I ran PET-OMat-S calculations in UPET for 11 crystals that contain mercury and collected their density and formation energy in the table below.

| crystal | density (g/cm³) | formation energy (eV/atom) |
|---|---|---|
| Hg2Bi (cubic Laves) | 12.4 | 0.228 |
| CuHgTeS (R3m) | 6.9 | -0.064 |
| Hg2PBr (R3m) | 6.7 | -0.139 |
| Cd2Hg2Te3Se (Pmmm) | 8.1 | -0.154 |
| Hg3Pb3Se4S2 (P4mm) | 8.4 | -0.256 |
| HgPbSe2 (P-4m2) | 6.6 | -0.284 |
| AlAuHg2S4 (I-42m) | 6.5 | -0.366 |
| Zn2HgSe2S (I-4m2) | 5.9 | -0.542 |
| CaHgGeSe3 (P-6) | 4.7 | -0.587 |
| Mg3HgTe2Se2 (Pmmm) | 5.7 | -0.697 |
| Mg2HgTe2S (P3m1) | 4.8 | -0.743 |

I find the highest density for Hg2Bi, 12.4 g/cm³, and the lowest density for CaHgGeSe3, 4.7 g/cm³. Formation energy and density broadly move together. Most crystals with a higher formation energy also have a higher density. Not every crystal fits. Compared with Hg3Pb3Se4S2, CuHgTeS has a higher formation energy (-0.064 eV/atom versus -0.256 eV/atom) but a lower density (6.9 g/cm³ versus 8.4 g/cm³).